The table below lists the longitudinal speed of sound and volume per atom of 9 crystals that contain hafnium, as calculated with SevenNet-l3i5+D3(BJ) in SevenNet.

```
crystal            longitudinal speed of sound (km/s)  volume per atom (Å³)
HfTi3Se8 (P1)                                    4.06                20.427
HfS2 (Pa-3)                                      4.81                20.042
RbHf2AlS5O (Amm2)                                4.99                22.587
HfTiPb2O6 (Fm-3m)                                5.47                13.141
SrHf2PbO6 (Fm-3m)                                5.76                14.064
HfO2 (fluorite)                                  6.14                10.740
ZrHfTiSnO8 (C222)                                6.32                13.557
Ca4Hf3SnO12 (P-1)                                6.48                12.659
ZrHfSiGeO8 (I-4)                                 7.18                10.193
```

Crystals with a higher longitudinal speed of sound tend to have a smaller volume per atom, although the relation is not strict. The comparison of RbHf2AlS5O with HfTi3Se8 runs against this tendency. Although the longitudinal speed of sound of RbHf2AlS5O is higher, at 4.99 km/s compared with 4.06 km/s, its volume per atom of 22.587 Å³ is larger than the 20.427 Å³ of HfTi3Se8. Of the crystals in the table, ZrHfSiGeO8 has the highest longitudinal speed of sound, at 7.18 km/s, and HfTi3Se8 the lowest, at 4.06 km/s.

Calculations of this type do not indicate whether each of these crystals can be synthesised. Some are known only on paper.